## How crystals of space group R3m compare in density and volume per atom

Calculations with MACE-MPA-0+D3(BJ) in MACE supply the density and volume per atom of 13 crystals of space group R3m, which the following table sets side by side. The mean atomic mass is simple arithmetic on the formula, not an output of the calculations.

```
crystal,density (g/cm³),volume per atom (Å³),mean atomic mass (u)
KNbSe3,4.606,26.60,73.78
BaYbPCl,5.317,29.42,94.20
Ga2O3,5.985,10.40,37.49
Ta2WMoO11,5.446,16.62,54.51
BiAsTe2Se,7.119,28.84,123.61
MgZn2CdO4,5.254,13.10,41.43
ZnCdTe2,5.656,31.78,108.25
MgZn2Ga2O6,5.207,11.32,35.50
K2TaNbO6,5.687,13.08,44.80
VCu3Se3S,5.253,20.17,63.82
ZnGeN2,5.818,11.85,41.51
Zn3Cd2Se2S3,4.880,22.97,67.51
ZnSe,5.239,22.88,72.18
```

The volumes per atom scatter without a clear trend when we order the crystals by density. A crystal's density equals its mean atomic mass over its volume per atom. If the mass is in u and the volume in Å³, a factor of 1.6605 converts the result to g/cm³.